### Maximum shift of a host atom and defect formation energy of point defects in crystals that contain strontium, calculated values

The table below gives the maximum shift of a host atom and defect formation energy of 10 point defects in crystals that contain strontium, as calculated with MACE-MPA-0 in MACE.

| crystal | crystal structure | defect | max. shift of a host atom (Å) | defect formation energy (eV) |
|---|---|---|---|---|
| SrCaCu2O4 | P4/mmm | Ca vacancy, cell of 31 atoms | 0.15 | 7.04 |
| Sr2HfRuO6 | I4/m | O vacancy (6-fold site), cell of 29 atoms | 0.14 | 4.61 |
| Ba2SrSi6 | P-1 | Sr interstitial, cell of 37 atoms | 1.05 | 2.95 |
| SrHfSb2 | R-3m | Hf vacancy, cell of 27 atoms | 0.13 | 2.84 |
| SrCuP | P6_3/mmc | Cu-on-P antisite, cell of 24 atoms | 0.15 | 2.84 |
| Sr2TiSnO6 | I4/m | Ti-on-Sr antisite, cell of 30 atoms | 1.33 | 2.09 |
| Sr5Al9 | R-3m | Sr vacancy (18-fold site), cell of 27 atoms | 0.23 | 1.72 |
| SrMg2FeH8 | P-3m1 | H vacancy (next to 1 Fe), cell of 35 atoms | 0.09 | 1.00 |
| Sr2Cd5Pt5 | Amm2 | Cd vacancy (next to 2 Cd and 6 Pt), cell of 35 atoms | 0.27 | 0.86 |
| SrZnSbF | P4/nmm | O interstitial, cell of 33 atoms | 0.43 | -1.94 |

At the upper end of the range in defect formation energy stands the Ca vacancy in SrCaCu2O4, with 7.04 eV. At the lower end stands the O interstitial in SrZnSbF, with -1.94 eV. Comparison of the defect formation energy with the maximum shift of a host atom reveals no consistent tendency in either direction. Of the crystals listed, 3 contain oxygen. Their mean defect formation energy is 4.58 eV, compared with 1.47 eV for the others. Each defect is taken to be neutral. In computing its energy, atoms are exchanged with the pure elements.